### Worked example: Fermi velocity and density of states near the Fermi level of crystals of two elements

Using Elk at the LDA level, we computed the Fermi velocity and density of states near the Fermi level of 20 crystals of two elements. The table collects these results. The structures used here were not relaxed with the same method: they had been relaxed with r2SCAN beforehand. Mind that the mean atomic mass was not calculated in the same sense as the other columns: it is fixed by the chemical formula.

| crystal | structure | mean atomic mass (u) | mean Fermi velocity (×10⁵ m/s) | DOS within 0.2 eV of the Fermi level (states/eV per atom) |
|---|---|---|---|---|
| In2Pt | antifluorite | 141.6 | 11.2 | 0.387 |
| AuBr | rock salt | 138.4 | 4.7 | 0.456 |
| Hf2N | CdI2 type | 123.7 | 3.0 | 0.836 |
| HfRh3 | Cu3Au type | 121.8 | 4.3 | 0.889 |
| TiPt | R-3m | 121.5 | 3.3 | 1.350 |
| TiPt | Pmma | 121.5 | 3.3 | 1.033 |
| NbCd | Pmma | 102.7 | 3.7 | 0.803 |
| NbMo3 | Immm | 95.2 | 7.0 | 0.513 |
| NiSb | zinc blende | 90.2 | 6.8 | 0.827 |
| MoAs | I4_1md | 85.4 | 3.3 | 0.733 |
| WSi2 | P6/mmm | 80.0 | 8.3 | 0.412 |
| NbGe2 | I4/mmm | 79.4 | 6.9 | 0.317 |
| VRu | CsCl type | 76.0 | 3.0 | 1.662 |
| AlAg | Cmmm | 67.4 | 10.6 | 0.279 |
| InC | wurtzite | 63.4 | 4.9 | 0.668 |
| TiGa | P4/nmm | 58.8 | 2.6 | 0.953 |
| NiSi2 | fluorite | 38.3 | 6.7 | 0.295 |
| ScB2 | P6/mmm | 22.2 | 5.9 | 0.320 |
| TiH2 | fluorite | 16.6 | 1.9 | 0.583 |
| MgB2 | P6/mmm | 15.3 | 8.3 | 0.235 |

Crystals with a higher density of states near the Fermi level mostly have a lower Fermi velocity, although this is a tendency rather than a strict rule. A counterexample is found in HfRh3 and TiH2: 0.889 states/eV per atom against 0.583 states/eV per atom in density of states near the Fermi level, so HfRh3 has the higher density of states near the Fermi level, but 4.3 ×10⁵ m/s against 1.9 ×10⁵ m/s in Fermi velocity, so its Fermi velocity is higher. One more exception: the density of states near the Fermi level is higher for NbMo3 (0.513 states/eV per atom) than for ScB2 (0.320 states/eV per atom), but the Fermi velocity of NbMo3, 7.0 ×10⁵ m/s, is higher than the 5.9 ×10⁵ m/s found for ScB2. Hf2N (0.836 states/eV per atom) and NiSb (0.827 states/eV per atom) are close in density of states near the Fermi level, yet they stand well apart in Fermi velocity, at 3.0 ×10⁵ m/s and 6.8 ×10⁵ m/s.